### Calculated density of states near the Fermi level, Fermi velocity and degree of spin polarisation near the Fermi level for crystals that contain nickel

For each of 11 crystals that contain nickel, the table gives the density of states near the Fermi level, Fermi velocity and degree of spin polarisation near the Fermi level as calculated with PBEsol in FLEUR. Each structure had first been relaxed with r2SCAN.

```
crystal                DOS within 0.2 eV of the Fermi level (states/eV per atom)  mean Fermi velocity (×10⁵ m/s)  degree of spin polarisation (%)
FeNi2Pd (R3m)                                                                1.3                             2.6                            69.73
MnGaNi2 (Heusler)                                                            0.7                             4.1                            32.26
LiNiO2 (R-3m)                                                                0.6                             1.6                            99.95
NiO (rock salt)                                                              0.8                             3.2                            10.08
FeNi (P4/mmm)                                                                0.6                             4.5                            43.70
Ni3Pt (Cu3Au type)                                                           1.6                             2.6                            64.12
Ni2CuAg (F-43m)                                                              1.3                             1.7                            50.91
AlCoNi (half-Heusler)                                                        1.7                             1.7                            72.10
NaNiO2 (C2/m)                                                                0.2                             1.4                            89.48
NbCo2Ni (P4/mmm)                                                             0.6                             2.4                            57.07
NiAgO2 (R-3m)                                                                0.6                             2.4                            62.36
```

The degree of spin polarisation near the Fermi level and the Fermi velocity broadly run in opposite directions: crystals with a higher degree of spin polarisation near the Fermi level generally have a lower Fermi velocity. FeNi2Pd and Ni2CuAg run against this: FeNi2Pd has the higher degree of spin polarisation near the Fermi level (69.73 % against 50.91 %), yet its Fermi velocity is higher, 2.6 ×10⁵ m/s against 1.7 ×10⁵ m/s. The degree of spin polarisation near the Fermi level of LiNiO2 is the highest in the table, at 99.95 %, and that of NiO the lowest, at 10.08 %.